### Computed maximum zone-centre phonon frequency without LO shift and elastic constant C44 for crystals that contain tungsten

The table lists the maximum zone-centre phonon frequency without LO shift and elastic constant C44 of 16 crystals that contain tungsten, calculated with MACE-MPA-0 in MACE.

| crystal | structure | max. phonon at Γ, no LO shift (cm⁻¹) | C44 (GPa) |
|---|---|---|---|
| Li2ZrWO6 | P4/m | 848.66 | 48 |
| HfW5N6 | P-31m | 600.76 | 195 |
| W2Mo3N5 | P-6m2 | 592.11 | 186 |
| Cr2AlWN4 | P3m1 | 581.32 | 88 |
| TaWMoN3 | P-6 | 540.49 | 72 |
| TaW5N6 | P3m1 | 502.24 | 49 |
| ZrTiWN3 | P3m1 | 473.28 | 123 |
| HfWS4 | I-4 | 377.14 | 8 |
| MnWAsP | P3m1 | 351.69 | 168 |
| TaAlW4Mo2 | P4/mmm | 304.78 | 91 |
| TiNbCo9W | P4mm | 276.02 | 145 |
| NbW4 | R-3m | 242.72 | 152 |
| TaNb2W2 | I4/mmm | 237.48 | 39 |
| TiWTe8 | P422 | 188.87 | 18 |
| Ta3Pt5W2 | P4/mmm | 160.44 | 160 |
| PtRhW6 | P4/mmm | 119.14 | 92 |

Li2ZrWO6 has the highest maximum zone-centre phonon frequency without LO shift in the set, 848.66 cm⁻¹, while PtRhW6 has the lowest maximum zone-centre phonon frequency without LO shift, 119.14 cm⁻¹. The maximum zone-centre phonon frequency without LO shift and the elastic constant C44 appear unrelated across these crystals. A similar maximum zone-centre phonon frequency without LO shift does not imply a similar elastic constant C44: W2Mo3N5 and Cr2AlWN4 have maximum zone-centre phonon frequencies without LO shift of 592.11 cm⁻¹ and 581.32 cm⁻¹ but elastic constants C44 of 186 GPa and 88 GPa. These results do not establish that every crystal listed can be synthesised. Some of the crystals are known only from calculations.